Listed below are 16 films that contain lead together with their minimum direct gap, ionisation energy, electron affinity and surface energy, as calculated with PBEsol in GPAW.

```json
[
  {"crystal": "SrPbF4(11-20)", "crystal structure": "R-3m", "film": "8.3 Å", "minimum direct gap (eV)": 4.80, "ionisation energy (eV)": 6.2, "electron affinity (eV)": 1.402, "surface energy (J/m²)": 0.39},
  {"crystal": "SrHf2PbO6(100)", "crystal structure": "I-42m", "film": "8.6 Å", "minimum direct gap (eV)": 2.89, "ionisation energy (eV)": 5.7, "electron affinity (eV)": 2.820, "surface energy (J/m²)": 1.31},
  {"crystal": "PbCl2(100)", "crystal structure": "Pnma", "film": "11.3 Å", "minimum direct gap (eV)": 2.89, "ionisation energy (eV)": 5.8, "electron affinity (eV)": 2.957, "surface energy (J/m²)": 0.39},
  {"crystal": "PbClF(100)", "crystal structure": "P4/nmm", "film": "6.1 Å", "minimum direct gap (eV)": 3.44, "ionisation energy (eV)": 6.2, "electron affinity (eV)": 2.997, "surface energy (J/m²)": 0.37},
  {"crystal": "CdPbO2(010)", "crystal structure": "P2_1/m", "film": "8.0 Å", "minimum direct gap (eV)": 2.16, "ionisation energy (eV)": 5.2, "electron affinity (eV)": 3.120, "surface energy (J/m²)": 0.45},
  {"crystal": "PbCO3(010)", "crystal structure": "Pnma", "film": "7.7 Å", "minimum direct gap (eV)": 3.56, "ionisation energy (eV)": 6.9, "electron affinity (eV)": 3.290, "surface energy (J/m²)": 0.39},
  {"crystal": "SnPbSeS(11-20)", "crystal structure": "R3m", "film": "12.6 Å", "minimum direct gap (eV)": 1.28, "ionisation energy (eV)": 4.7, "electron affinity (eV)": 3.550, "surface energy (J/m²)": 0.29},
  {"crystal": "Sn2PbO3(010)", "crystal structure": "P2_1/m", "film": "5.9 Å", "minimum direct gap (eV)": 1.41, "ionisation energy (eV)": 4.6, "electron affinity (eV)": 3.606, "surface energy (J/m²)": 0.49},
  {"crystal": "GePbSeS(110)", "crystal structure": "Pmn2_1", "film": "7.6 Å", "minimum direct gap (eV)": 0.94, "ionisation energy (eV)": 4.3, "electron affinity (eV)": 3.660, "surface energy (J/m²)": 0.36},
  {"crystal": "Pb2TeS(11-20)", "crystal structure": "P3m1", "film": "4.3 Å", "minimum direct gap (eV)": 1.21, "ionisation energy (eV)": 4.8, "electron affinity (eV)": 3.691, "surface energy (J/m²)": 0.24},
  {"crystal": "Pb2TeSe(100)", "crystal structure": "C2/m", "film": "21.7 Å", "minimum direct gap (eV)": 0.38, "ionisation energy (eV)": 4.1, "electron affinity (eV)": 3.695, "surface energy (J/m²)": 0.39},
  {"crystal": "SnPb2TeSe2(100)", "crystal structure": "Imm2", "film": "8.7 Å", "minimum direct gap (eV)": 0.52, "ionisation energy (eV)": 4.5, "electron affinity (eV)": 3.954, "surface energy (J/m²)": 0.29},
  {"crystal": "Pb6Te3Se2S(010)", "crystal structure": "C2/m", "film": "13.2 Å", "minimum direct gap (eV)": 0.70, "ionisation energy (eV)": 4.7, "electron affinity (eV)": 4.044, "surface energy (J/m²)": 0.36},
  {"crystal": "PbTe(010)", "crystal structure": "NiAs type", "film": "7.7 Å", "minimum direct gap (eV)": 0.50, "ionisation energy (eV)": 4.7, "electron affinity (eV)": 4.202, "surface energy (J/m²)": 0.28},
  {"crystal": "CdSnPbTe3(11-20)", "crystal structure": "P3m1", "film": "8.8 Å", "minimum direct gap (eV)": 0.78, "ionisation energy (eV)": 4.6, "electron affinity (eV)": 4.213, "surface energy (J/m²)": 0.27},
  {"crystal": "Sn3PbO8(100)", "crystal structure": "Cmmm", "film": "6.8 Å", "minimum direct gap (eV)": 1.04, "ionisation energy (eV)": 7.7, "electron affinity (eV)": 6.700, "surface energy (J/m²)": 0.98}
]
```

Of the crystals in the table, SrPbF4(11-20) has the largest minimum direct gap, at 4.80 eV, and Pb2TeSe(100) the smallest, at 0.38 eV. As a rule, crystals with a larger minimum direct gap tend to have a smaller electron affinity, though the tendency is not strict.

A counterexample is provided by Sn3PbO8(100) and Pb2TeSe(100). With a minimum direct gap of 1.04 eV, Sn3PbO8(100) lies above Pb2TeSe(100) at 0.38 eV, but its electron affinity, at 6.700 eV, is larger than the 3.695 eV found for Pb2TeSe(100). For the 6 crystals that contain tellurium, the minimum direct gap averages 0.68 eV. The other crystals in the table average 2.44 eV.